# Table of volume per atom, density and lattice parameter c for crystals of the NiAs type that contain selenium

Listed below are 14 crystals of the NiAs type that contain selenium with their volume per atom, density and lattice parameter c. These are calculated values, obtained with MACE-MPA-0 in MACE. I should add that the mean atomic mass comes from the formula, not from the calculations.

| crystal | volume per atom (Å³) | density (g/cm³) | mean atomic mass (u) | c (Å) |
|---|---|---|---|---|
| BeSe | 14.703 | 4.968 | 44.0 | 5.583 |
| MgSe | 21.061 | 4.071 | 51.6 | 6.482 |
| TiSe | 17.279 | 6.095 | 63.4 | 6.735 |
| FeSe | 16.030 | 6.983 | 67.4 | 5.101 |
| NiSe | 15.590 | 7.331 | 68.8 | 5.256 |
| CoSe | 15.011 | 7.628 | 69.0 | 5.179 |
| CuSe | 17.197 | 6.881 | 71.3 | 5.550 |
| ZnSe | 19.373 | 6.186 | 72.2 | 6.249 |
| GaSe | 21.930 | 5.629 | 74.3 | 6.756 |
| ZrSe | 20.136 | 7.018 | 85.1 | 7.328 |
| NbSe | 17.567 | 8.123 | 85.9 | 7.150 |
| CdSe | 23.901 | 6.648 | 95.7 | 6.762 |
| SnSe | 27.980 | 5.866 | 98.8 | 7.328 |
| HfSe | 19.365 | 11.039 | 128.7 | 7.370 |

In the table, HfSe has the largest lattice parameter c and FeSe the smallest lattice parameter c, with values of 7.370 Å and 5.101 Å respectively. The lattice parameter c and the mean atomic mass tend to rise together: crystals with a larger lattice parameter c mostly show a higher mean atomic mass. For MgSe and CoSe the tendency is reversed. The lattice parameter c is 6.482 Å for MgSe and 5.179 Å for CoSe, while the mean atomic mass is 51.6 u and 69.0 u, so that the mean atomic mass of MgSe is lower despite its larger lattice parameter c. In the series TiSe 6.735 Å, ZrSe 7.328 Å, HfSe 7.370 Å, where only one element changes down a group of the periodic table, the lattice parameter c rises at each step.